**Crystals of space group I-4m2 that contain phosphorus compared by elastic constant C12, transverse speed of sound, elastic constant C33 and lattice parameter a**

In this section we look at 11 crystals of space group I-4m2 that contain phosphorus, whose elastic constant C12, transverse speed of sound, elastic constant C33 and lattice parameter a were calculated with PET-OMat-S+D3(BJ) in UPET and are given in the table below.

| crystal | C12 (GPa) | transverse speed of sound (km/s) | C33 (GPa) | a (Å) |
|---|---|---|---|---|
| Al2BAsP2 | 40.5 | 4.091 | 178.90 | 3.632 |
| Al6GaP7 | 35.0 | 4.267 | 129.63 | 3.856 |
| In2BAs2P | 37.2 | 2.493 | 123.19 | 3.883 |
| Al5As2P3 | 35.0 | 3.842 | 119.77 | 3.915 |
| Al2InAsP2 | 33.8 | 3.169 | 107.14 | 4.004 |
| Al2GaSbP2 | 28.9 | 3.138 | 105.27 | 4.007 |
| Al2InAs2P | 32.5 | 2.901 | 98.07 | 4.051 |
| GaIn2P3 | 30.2 | 2.776 | 101.35 | 4.051 |
| AlIn2As2P | 29.3 | 2.514 | 88.37 | 4.162 |
| GaIn2As2P | 27.9 | 2.347 | 87.53 | 4.163 |
| Cs5SrCaP3 | 20.0 | 1.682 | 36.28 | 5.417 |

The table suggests that the lattice parameter a generally runs against the elastic constant C33: crystals whose elastic constant C33 is higher mostly have a lattice parameter a that is smaller. The 7 crystals that contain aluminium have a mean lattice parameter a of 3.947 Å, while the remaining ones average 4.378 Å.